The bulk modulus and Young's modulus of 7 crystals that contain tin are listed below. They were computed with SevenNet 0.13.0, using SevenNet-0+D3(BJ).

| crystal | bulk modulus (GPa) | Young's modulus (GPa) |
|---|---|---|
| SiGeSn2O8 (I-4) | 192.50 | 144.4 |
| Ru2SnSeS2 (Pc) | 108.30 | 71.0 |
| CsSnI2Br (Imma) | 18.29 | 21.0 |
| SnSiO4 (R-3m) | 100.56 | 69.4 |
| HfPtSnSe6 (P3m1) | 34.46 | 36.0 |
| Be2SiSnN4 (Ama2) | 192.36 | 274.9 |
| BaSrTiSnO6 (Pmmm) | 155.72 | 231.5 |

At the top of the range in Young's modulus stands Be2SiSnN4, with 274.9 GPa. At the bottom stands CsSnI2Br, with 21.0 GPa. As a tendency, the Young's modulus is higher in crystals whose bulk modulus is higher. This does not hold for every pair. Compare SiGeSn2O8 with Be2SiSnN4. The bulk modulus is higher for SiGeSn2O8 (192.50 GPa) than for Be2SiSnN4 (192.36 GPa). Still, the Young's modulus of SiGeSn2O8 is lower, at 144.4 GPa against 274.9 GPa.